Crystals of space group Imm2: densities of states near the Fermi level

Below are densities of states near the Fermi level of 8 crystals of space group Imm2. The values come from PBEsol calculations run in CP2K. Geometry came from a prior r2SCAN relaxation. Mean atomic mass is not a calculated result. It follows from the formula.

```
crystal,mean atomic mass (u),DOS within 0.2 eV of the Fermi level (states/eV per atom)
HfTa2W2C5,96.8,0.40
ZrHfTiN3,59.9,0.39
TiNbVN3,39.0,0.55
ZrTa2W2C5,88.1,0.40
Ta3WN4,97.8,0.30
Zr2NbCN2,52.6,0.33
TiTa2W2C5,83.8,0.40
CoNiRuSi6,43.0,0.35
```

Density of states near the Fermi level and mean atomic mass show no clear relation in this table. The 3 crystals that contain titanium have a mean density of states near the Fermi level of 0.45 states/eV per atom. The others average 0.36 states/eV per atom.